## Table of distance to the site's neighbours and change in volume per atom: point defects in crystals that contain sulfur

Below are distance to the site's neighbours and change in volume per atom for 12 point defects in crystals that contain sulfur. The values come from LDA calculations run in SIESTA.

```json
[
  {"crystal": "Cd2SeS", "crystal structure": "P3m1", "defect": "25% Ga", "mean distance to neighbours (Å)": 2.4857, "change in volume (%)": -1.7},
  {"crystal": "Cd3TeSeS", "crystal structure": "P3m1", "defect": "Bi-doped, −1.5% biaxial strain in the (0001) plane, cell of 24 atoms", "mean distance to neighbours (Å)": 2.7862, "change in volume (%)": 1.0},
  {"crystal": "SnSeS", "crystal structure": "P3m1", "defect": "16.7% P, +0.75% biaxial strain in the (0001) plane", "mean distance to neighbours (Å)": 2.5997, "change in volume (%)": -5.2},
  {"crystal": "ZnCd2HgS4", "crystal structure": "P3m1", "defect": "25% As", "mean distance to neighbours (Å)": 2.5938, "change in volume (%)": 1.6},
  {"crystal": "Sn5Se7S3", "crystal structure": "P3m1", "defect": "14.3% P", "mean distance to neighbours (Å)": 2.5424, "change in volume (%)": -2.9},
  {"crystal": "Mo2Te3S", "crystal structure": "P3m1", "defect": "Sb-doped, cell of 24 atoms", "mean distance to neighbours (Å)": 2.7176, "change in volume (%)": 2.2},
  {"crystal": "Hf2TiSe3S3", "crystal structure": "P3m1", "defect": "8.33% As", "mean distance to neighbours (Å)": 2.5099, "change in volume (%)": 0.1},
  {"crystal": "WS2", "crystal structure": "P6_3/mmc", "defect": "Ir-doped, cell of 24 atoms", "mean distance to neighbours (Å)": 2.4335, "change in volume (%)": 0.5},
  {"crystal": "WTeS", "crystal structure": "C2/m", "defect": "12.5% In", "mean distance to neighbours (Å)": 2.5110, "change in volume (%)": 3.1},
  {"crystal": "Ge4Se3S", "crystal structure": "Pm", "defect": "8.33% Bi", "mean distance to neighbours (Å)": 2.7990, "change in volume (%)": 1.1},
  {"crystal": "PdS", "crystal structure": "P4_2/m", "defect": "6.25% Au", "mean distance to neighbours (Å)": 2.3782, "change in volume (%)": 0.7},
  {"crystal": "Sb2S3", "crystal structure": "R-3m", "defect": "25% Pb, −0.5% biaxial strain in the (0001) plane", "mean distance to neighbours (Å)": 2.8571, "change in volume (%)": -0.4}
]
```

In this table, change in volume per atom and distance to the site's neighbours show no clear relation.